Density of states near the Fermi level, distance to the site's neighbours and change in volume per atom of point defects in crystals that contain indium

The table below lists the density of states near the Fermi level, distance to the site's neighbours and change in volume per atom of 13 point defects in crystals that contain indium, calculated with PBE in the unnamed plane-wave code.

| crystal | crystal structure | defect | DOS within 0.4 eV of the Fermi level (states/eV per atom) | mean distance to neighbours (Å) | change in volume (%) |
|---|---|---|---|---|---|
| In2AsN | R3m | 25% Cd, −2% biaxial strain in the (0001) plane | 0.263 | 2.2881 | 1.98 |
| Al3In | R-3m | Pb-doped, −1.5% biaxial strain in the (111) plane, cell of 36 atoms | 0.438 | 3.0789 | 0.83 |
| Sc6In2CN | Fm-3m | Cd-doped, cell of 40 atoms | 0.357 | 3.1768 | 0.03 |
| Zr3HfIn6Au6 | I-42m | 8.33% Sn | 0.605 | 3.1083 | 0.13 |
| VInO3 | R32 | 16.7% F | 0.339 | 2.1568 | 4.93 |
| Hf3InN4 | Pm-3m | C-doped, cell of 32 atoms | 0.274 | 2.2719 | 0.47 |
| La6In2CO | P4/mmm | 16.7% Ba | 0.703 | 2.6823 | 3.53 |
| InAg3O2 | R-3m | Hg-doped, cell of 24 atoms | 0.124 | 2.7764 | −0.15 |
| In | hcp | Hg-doped, cell of 36 atoms | 0.499 | 3.3755 | −0.24 |
| Al2In6AsN7 | Cm | Pb-doped, cell of 32 atoms | 0.118 | 2.3315 | 1.51 |
| ScGaInSb3 | I4mm | Zr-doped, cell of 30 atoms | 0.430 | 2.8729 | 1.02 |
| LaNbInC | P6_3mc | 25% Al | 0.666 | 3.3834 | −1.58 |
| In3Ag2Au3Pd4 | Imm2 | 16.7% Hg | 0.337 | 2.9381 | −0.04 |

As a rule, the change in volume per atom tends to be smaller where the distance to the site's neighbours is larger. An example that does not fit is Pb-doped Al3In, whose distance to the site's neighbours (3.0789 Å) is larger than that of Hg-doped InAg3O2 (2.7764 Å), although its change in volume per atom (0.83 %) is larger than that of Hg-doped InAg3O2 (−0.15 %). The largest distance to the site's neighbours belongs to LaNbInC with 25% Al, at 3.3834 Å. The smallest belongs to VInO3 with 16.7% F, at 2.1568 Å. For the 4 entries that contain nitrogen, the distance to the site's neighbours averages 2.5171 Å. The remaining entries average 2.9303 Å.